### Distance to the site's neighbours and change in volume per atom of point defects in crystals that contain nickel, calculated values

For this sheet I ran PBEsol calculations in VASP on 6 point defects in crystals that contain nickel. The table gives the resulting distance to the site's neighbours and change in volume per atom.

| crystal | crystal structure | defect | mean distance to neighbours (Å) | change in volume (%) |
|---|---|---|---|---|
| Ta2Ni | I4/mcm | 25% Co | 2.559 | -0.26 |
| LuNiBi | half-Heusler | 25% Au | 2.861 | 5.73 |
| CeNi2Ge2 | I4/mmm | 25% Ga | 2.398 | 0.47 |
| FeNi2 | I4/mmm | 20% Co | 2.451 | -0.43 |
| NiF2 | P4_2/mnm | Li-doped, cell of 24 atoms | 2.003 | -2.01 |
| Fe6Co2Ni3Pt | Amm2 | 16.7% Ru | 2.543 | 1.07 |

In most cases, the crystal with the larger change in volume per atom also has the larger distance to the site's neighbours. The tendency does not hold for CeNi2Ge2 with 25% Ga and Ta2Ni with 25% Co: although the change in volume per atom of CeNi2Ge2 with 25% Ga (0.47 %) is larger than that of Ta2Ni with 25% Co (-0.26 %), the distance to the site's neighbours of CeNi2Ge2 with 25% Ga (2.398 Å) is smaller than that of Ta2Ni with 25% Co (2.559 Å). Among these crystals, the distance to the site's neighbours of LuNiBi with 25% Au is largest, at 2.861 Å, while that of Li-doped NiF2 is smallest, at 2.003 Å.